# Crystals that contain lithium: calculated Poisson's ratio, bulk modulus and elastic constant C13

The table below gives the Poisson's ratio, bulk modulus and elastic constant C13 for 11 crystals that contain lithium, all of them calculated with LDA in the unnamed plane-wave code.

```
crystal              Poisson's ratio  bulk modulus (GPa)  C13 (GPa)
Li8GeO6 (P6_3cm)              0.2294                  88       50.9
Na2Li2Ta3NbO12 (R3)           0.2397                 128       82.6
Li8TiO6 (P6_3cm)              0.2401                  85       51.4
NaLiTaNbO6 (R3)               0.2450                 123       77.7
Na2Li2TaNb3O12 (R3)           0.2559                 121       76.5
LiCoO2 (R-3m)                 0.2629                 173       84.0
Li8SnO6 (P6_3cm)              0.2631                  82       48.5
LiBiSO (P4/nmm)               0.2693                  79       48.7
LiNiCu2 (P4/mmm)              0.3349                 142      134.4
Li3PSe4 (I-42m)               0.3722                  32       30.0
LiAg (P4/mmm)                 0.3886                  59       56.8
```

In this set, the elastic constant C13 is highest for LiNiCu2 and lowest for Li3PSe4, at 134.4 GPa and 30.0 GPa respectively. The bulk modulus and the elastic constant C13 broadly go together in this table. A higher bulk modulus usually comes with a higher elastic constant C13. An exception is Li8GeO6: its bulk modulus of 88 GPa is higher than that of LiAg (59 GPa), but its elastic constant C13 is lower, 50.9 GPa compared with 56.8 GPa.